**Crystals that contain nitrogen and their minimum direct gap and density**

The minimum direct gap and density shown here for 17 crystals that contain nitrogen were obtained by calculation, with PW91 as the method and SIESTA as the program.

```
crystal         structure  minimum direct gap (eV)  density (g/cm³)
Si3N4              P6_3/m                     4.30              3.1
AlN           zinc blende                     4.17              3.2
Si3N4               Fd-3m                     3.30              3.9
Al2GaN3            P6_3mc                     3.09              4.1
ScGa2B3N6            P3m1                     2.51              4.5
ScAl2InN4              Pm                     2.31              4.3
ScGaN2               P3m1                     2.25              4.5
Sc2AlN3             P-3m1                     1.88              4.2
MgScGaSnN4             Pm                     1.12              4.7
Sr2HgN2            I4/mmm                     1.05              6.6
Rb2Ti2Cu2PN3         Fmm2                     0.97              4.1
InBN2                 R3m                     0.82              5.8
AlGaInN3             P3m1                     0.73              5.4
ZrRuN2               R-3m                     0.67              8.5
Sr2ZnN2            I4/mmm                     0.67              4.6
AlIn2SbN4             I-4                     0.48              5.7
Ga3In2N5              R3m                     0.14              6.2
```

The density and the minimum direct gap tend to run against each other. Where the density is higher, the minimum direct gap is mostly smaller. The tendency does not always hold. For Sr2HgN2 the density is 6.6 g/cm³, for Sr2ZnN2 it is 4.6 g/cm³. The minimum direct gap of Sr2HgN2 is 1.05 eV, which is larger than the 0.67 eV of Sr2ZnN2. The minimum direct gap spans from 0.14 eV for Ga3In2N5 up to 4.30 eV for Si3N4 (P6_3/m). Among the crystals, 5 contain indium. Their mean minimum direct gap is 0.90 eV, whereas that of the others is 2.17 eV.